The table below lists 10 crystals with the bcc structure with their Fermi velocity and density of states near the Fermi level. All of these values come from PBEsol calculations run in FLEUR.

```
crystal  mean Fermi velocity (×10⁵ m/s)  DOS within 0.2 eV of the Fermi level (states/eV per atom)
Si                                 18.1                                                       0.45
Bi                                 13.8                                                       0.64
Mg                                 11.3                                                       0.42
Nb                                  5.7                                                       1.49
Fe                                  4.2                                                       0.94
Ba                                  3.8                                                       1.24
Ti                                  3.1                                                       2.16
Ca                                  3.0                                                       1.55
Sr                                  2.9                                                       1.14
Ni                                  2.6                                                       1.74
```

The Fermi velocity spans from 2.6 ×10⁵ m/s for Ni up to 18.1 ×10⁵ m/s for Si. The Fermi velocity and the density of states near the Fermi level mostly pull in opposite directions here. Where the Fermi velocity is higher, the density of states near the Fermi level is usually lower. Not every pair fits. For Nb the Fermi velocity is 5.7 ×10⁵ m/s and for Sr it is 2.9 ×10⁵ m/s, so Nb is ahead there. Its density of states near the Fermi level, however, is higher: 1.49 states/eV per atom for Nb, 1.14 states/eV per atom for Sr.